## Crystals of space group P-42m and their calculated volume per atom, band gap and formation energy

This brief covers 9 crystals of space group P-42m. Their volume per atom, band gap and formation energy, as listed in the table, were calculated with PBEsol in GPAW. The mean atomic mass column follows from the formulas and is not an outcome of the calculations.

```
crystal,volume per atom (Å³),band gap (eV),formation energy (eV/atom),mean atomic mass (u)
Zr2HfTiO8,10.68,3.4,-3.4242,45
Zr2HfTiS8,19.43,0.6,-1.3403,55
Zr2HfTiSe8,22.61,0.2,-1.0267,87
TaCuAg2Se4,26.11,1.5,-0.4138,97
Ga7InSe8,22.66,0.0,-0.4045,77
Cu2HgI4,32.47,0.4,-0.3952,119
Mg2CdCu3As4,19.90,0.0,-0.0491,65
Mg2CdCu3Sb4,23.95,0.0,0.0496,84
SiGeSn2Te8,31.17,0.0,0.0580,113
```

Crystals with a larger band gap tend to have a lower formation energy. TaCuAg2Se4 and Zr2HfTiS8 run against this tendency. The band gap of TaCuAg2Se4 is larger (1.5 eV against 0.6 eV), yet its formation energy is higher (-0.4138 eV/atom against -1.3403 eV/atom). A mean band gap of 1.4 eV is found for the 3 entries that contain zirconium, as against 0.3 eV for the others. In the series Zr2HfTiO8 3.4 eV, Zr2HfTiS8 0.6 eV, Zr2HfTiSe8 0.2 eV, where one element moves down its group, the band gap falls at each step.

Band gaps from PBEsol are, as a rule, smaller than the measured ones.